### Properties of crystals that contain indium: density and mean nearest-neighbour distance

This table contains density and mean nearest-neighbour distance of 17 crystals that contain indium, computed at the PBE level with GPAW.

```
crystal,density (g/cm³),mean nearest-neighbour distance (Å)
ScIn3Fe2S8 (R-3m),4.2,2.4172
ScAlInN3 (Cc),4.7,1.9880
Ca2In2SbAs (P4mm),4.7,2.8705
ScInGe2O7 (C2),4.8,1.8419
Sc2AlInO6 (R3),4.8,2.0001
CaIn2SbP (P6_3mc),4.8,2.8187
Al2Ga2InSb5 (Imm2),4.9,2.7031
AlGaInSb3 (Pmn2_1),5.0,2.7135
AlGaIn2Sb4 (Pm),5.1,2.7323
Sc4InN5 (Immm),5.2,2.2393
Sc3InN4 (I4/mmm),5.4,2.2472
GaInCu2Se4 (Ama2),5.4,2.4521
In8Sb3As5 (Cm),5.4,2.7051
Al3InN4 (C2/m),5.4,2.0524
Ga3InTe4 (I422),5.8,2.8566
YSc2AlIn2N6 (C2),6.0,2.1898
In3NiAg2Au9 (P3m1),12.9,2.7239
```

Within this set, the mean nearest-neighbour distance and the density vary without a clear connection. A similar mean nearest-neighbour distance, 2.7323 Å for AlGaIn2Sb4 and 2.7239 Å for In3NiAg2Au9, is accompanied by a clearly different density: 5.1 g/cm³ and 12.9 g/cm³ respectively. In3NiAg2Au9 shows the highest density of the table and ScIn3Fe2S8 the lowest.